**A table of electron affinity and ionisation energy for sheets that contain sulfur**

Here we have 8 sheets that contain sulfur. For each one the table gives the electron affinity and ionisation energy. These are calculated values, from PBE+D3 runs in PySCF. A note on structures. These were relaxed with PBE+D3(BJ) before the calculations here.

```
crystal           form  electron affinity (eV)  ionisation energy (eV)
Sb4Se3S3      2 layers                    4.22                    5.13
BiSbTe2S  single layer                    4.29                    5.16
GaInSeS       2 layers                    4.61                    5.76
GaS           2 layers                    3.78                    5.85
In2SeS        2 layers                    4.80                    5.96
Sb2S3     single layer                    5.24                    6.02
InS       single layer                    4.70                    6.53
SnS2      single layer                    5.25                    6.81
```

The electron affinity and the ionisation energy tend to rise together in this table. A crystal with a larger electron affinity will most often have a higher ionisation energy. A few may break the pattern. Here is a case that breaks the rule. BiSbTe2S has an electron affinity of 4.29 eV, GaS one of 3.78 eV. So the electron affinity is larger for BiSbTe2S. Its ionisation energy is 5.16 eV, though, and that is lower than 5.85 eV for GaS. For SnS2 the electron affinity is 5.25 eV. No crystal in the table goes above that. For GaS it is 3.78 eV, and none goes below.